Maximum gap near the Fermi level, maximum shift of a host atom, defect formation energy and outward shift of the neighbours of point defects in crystals that contain oxygen from calculation

For 7 point defects in crystals that contain oxygen, the maximum gap near the Fermi level, maximum shift of a host atom, defect formation energy and outward shift of the neighbours listed here were calculated with PBEsol, using Quantum ESPRESSO 7.5.

```
crystal    crystal structure                                               defect  max. gap near the Fermi level (eV)  max. shift of a host atom (Å)  defect formation energy (eV)  mean outward shift of neighbours (Å)
CaCdO2                P4/mmm  O vacancy (next to 4 Ca and 2 Cd), cell of 31 atoms                                 0.6                          0.102                          4.57                                  0.03
BaTi2PbO6               Amm2            O vacancy (site 2 of 4), cell of 29 atoms                                 1.6                          0.229                          4.98                                  0.14
Li2TiO3                 Immm                  Ti-on-Li antisite, cell of 30 atoms                                 2.3                          0.149                         -0.62                                 -0.07
LiNbO3                   R-3                  Nb-on-Li antisite, cell of 40 atoms                                 2.8                          0.229                          2.56                                 -0.09
YNbO4                   C2/c                          Y vacancy, cell of 23 atoms                                 2.9                          0.298                         14.89                                  0.15
LaYAl2O6                 R32                         Al vacancy, cell of 39 atoms                                 4.5                          0.572                         12.20                                  0.12
Al2O3                    R-3           Al vacancy (site 3 of 3), cell of 39 atoms                                 5.4                          0.178                          3.74                                  0.13
```

Between the O vacancy in CaCdO2 and the Al vacancy in LaYAl2O6 lies the full spread in maximum shift of a host atom, from 0.102 Å to 0.572 Å. Crystals with a higher defect formation energy mostly have a larger maximum shift of a host atom as well. For the O vacancy in CaCdO2, the defect formation energy of 4.57 eV exceeds the 2.56 eV of the Nb-on-Li antisite in LiNbO3, yet its maximum shift of a host atom is smaller, 0.102 Å against 0.229 Å, contrary to the trend.

All defects considered here are neutral, with energies given for atoms exchanged with the pure elements.